Films with (11-20) faces: calculated band gap and mean nearest-neighbour distance

For this exercise we took 9 films with (11-20) faces and calculated their band gap and mean nearest-neighbour distance with PBEsol, using VASP. The results are in the table.

| crystal | crystal structure | film | band gap (eV) | mean nearest-neighbour distance (Å) |
|---|---|---|---|---|
| WSiC2(11-20) | P6_3mc | 7.7 Å | 0.00 | 1.893 |
| Ni2PtSi4(11-20) | R-3m | 3.7 Å | 0.00 | 2.265 |
| HgP2(11-20) | P6_3/mmc | 8.2 Å | 0.00 | 2.390 |
| HfTiSi2(11-20) | R-3m | 5.7 Å | 0.00 | 2.510 |
| PdTeSe(11-20) | P3m1 | 5.9 Å | 0.00 | 2.515 |
| Al3In2P5(11-20) | R3m | 6.0 Å | 0.53 | 2.395 |
| GaAlP2(11-20) | P3m1 | 9.6 Å | 1.57 | 2.331 |
| Zn2PI(11-20) | P3m1 | 6.0 Å | 2.08 | 2.357 |
| Zn5Se2S3(11-20) | R3m | 7.7 Å | 2.37 | 2.304 |

We looked for a trend between the mean nearest-neighbour distance and the band gap and did not find one in this table. The largest mean nearest-neighbour distance in the table belonged to PdTeSe(11-20), with 2.515 Å, and the smallest to WSiC2(11-20), with 1.893 Å.